Bulk modulus, mean nearest-neighbour distance and Grüneisen parameter of crystals of space group Cmmm

The following table contains calculated values of the bulk modulus, mean nearest-neighbour distance and Grüneisen parameter for 12 crystals of space group Cmmm. The calculations were carried out in VASP 6.6.1 with PBEsol.

| crystal | bulk modulus (GPa) | mean nearest-neighbour distance (Å) | Grüneisen parameter at 300 K |
|---|---|---|---|
| ZrHfNi4Si4 | 189 | 2.369 | 1.74 |
| TiAl2 | 115 | 2.711 | 1.47 |
| NbMo | 235 | 2.753 | 1.63 |
| VMo | 241 | 2.599 | 1.60 |
| ScZrCo4Si4 | 186 | 2.350 | 1.56 |
| Si2SnPbO8 | 223 | 1.848 | 1.19 |
| TaMo | 246 | 2.737 | 1.69 |
| ZrHfCo4Si4 | 204 | 2.346 | 1.66 |
| SrLaCu4Si4 | 106 | 2.557 | 1.67 |
| TiAl3 | 105 | 2.731 | 1.59 |
| SrCaGa8 | 59 | 2.685 | 1.67 |
| TaMo3 | 264 | 2.704 | 1.61 |

No clear relation between the mean nearest-neighbour distance and the Grüneisen parameter is seen in this table. Of the crystals listed, ZrHfNi4Si4 has the largest Grüneisen parameter, at 1.74, and Si2SnPbO8 the smallest, at 1.19.

No statement on whether all of these crystals can be made follows from calculations of this kind, and some of them exist only on paper.